Calculations with SCAN in GPAW supplied the effective hole mass and band gap of the 6 crystals that contain scandium shown in the table. All structures had been relaxed with PBEsol prior to the calculations reported here. The mean atomic mass is given by the composition alone and requires no calculation of the crystal.

| crystal | structure | hole mass (mₑ) | mean atomic mass (u) | band gap (eV) |
|---|---|---|---|---|
| LaScO3 | P3m1 | 2.02 | 46 | 4.003 |
| Sc2InBiO6 | Cm | 1.74 | 51 | 2.615 |
| ScGaN2 | P3m1 | 2.50 | 36 | 2.597 |
| ScInN2 | Pm | 0.62 | 47 | 1.940 |
| ScAl3Ga4P8 | Fmm2 | 0.46 | 41 | 1.891 |
| Sc2InN3 | P-3m1 | 0.41 | 41 | 1.470 |

- On the whole, the band gap increases with the effective hole mass, though the trend admits exceptions.
- ScGaN2 has a larger effective hole mass than LaScO3 (2.50 mₑ against 2.02 mₑ), yet its band gap is smaller, at 2.597 eV against 4.003 eV.
- The effective hole mass is largest for ScGaN2, with 2.50 mₑ, and smallest for Sc2InN3, with 0.41 mₑ.